# Table of volume per atom and estimated Vickers hardness for crystals of space group Cm

The table lists the volume per atom and estimated Vickers hardness of 16 crystals of space group Cm, all calculated with PET-OMAD-S in UPET.

```
crystal        volume per atom (Å³)  estimated Vickers hardness (GPa)
Si4GeSn2C5                    13.49                              14.9
Ga4In2As3P3                   23.09                               5.3
SiGe9Sn2                      24.32                               5.0
AlIn3SbAsP2                   26.83                               3.9
Al4SbAsP2                     22.99                               5.4
AlIn4As4P                     26.43                               4.1
Al6As5P                       22.45                               5.6
B4P3N                         10.12                              21.9
Al3In3AsP5                    23.16                               5.1
Al3Ga3SbAs3P2                 22.74                               5.8
AlGaIn4As5P                   25.87                               4.4
Ga4SbAsP2                     22.67                               5.7
GaB4As5                       15.11                              12.8
Ga4B3P7                       15.94                              10.8
AlIn5As2N4                    18.24                               6.0
In6SbAs3P2                    28.20                               3.8
```

- No crystal in the table had a volume per atom above that of In6SbAs3P2, which was 28.20 Å³, or below that of B4P3N, which was 10.12 Å³.
- In most cases, a larger volume per atom went with a lower estimated Vickers hardness.
- The tendency did not hold for Al3Ga3SbAs3P2 and Al6As5P. Al3Ga3SbAs3P2 had a volume per atom of 22.74 Å³ and an estimated Vickers hardness of 5.8 GPa, while Al6As5P had 22.45 Å³ and 5.6 GPa, so the larger volume per atom came with the higher estimated Vickers hardness.
- The 3 crystals that contain boron had a mean volume per atom of 13.72 Å³, the others one of 23.11 Å³.

Some of these crystals exist only on paper, and calculations of this kind could not show whether all of them can be made.